# Density, refractive index and birefringence of crystals of space group R-3

For 10 crystals of space group R-3, density, refractive index and birefringence were calculated with PBE using VASP. The results are given below. The calculations leave open whether every crystal here can be made. Several may exist only on paper.

\begin{tabular}{lrrr}
\hline
crystal & density (g/cm³) & long-wavelength refractive index & birefringence, extraordinary less ordinary index \\
\hline
Li2WGeO6 & 6.2 & 2.3 & 0.105 \\
Y2AlGaO6 & 5.7 & 2.1 & -0.072 \\
La2WO6 & 5.0 & 2.0 & 0.150 \\
LaScB2O6 & 4.1 & 1.9 & -0.102 \\
Li6WO6 & 4.1 & 1.9 & 0.060 \\
CaSnB2O6 & 4.0 & 1.8 & -0.153 \\
MgSiO3 & 3.7 & 1.8 & -0.037 \\
AlGaF6 & 3.6 & 1.5 & 0.003 \\
Na2MgC2O6 & 2.6 & 1.6 & -0.166 \\
NaLiN2O6 & 2.2 & 1.5 & -0.253 \\
\hline
\end{tabular}

The data show a tendency for a higher refractive index to go with a higher density. Na2MgC2O6 and AlGaF6 deviate from this tendency. Na2MgC2O6 has the higher refractive index of the two (1.6 against 1.5), yet its density is lower than that of AlGaF6 (2.6 g/cm³ against 3.6 g/cm³). Density ranges from 2.2 g/cm³ for NaLiN2O6 to 6.2 g/cm³ for Li2WGeO6.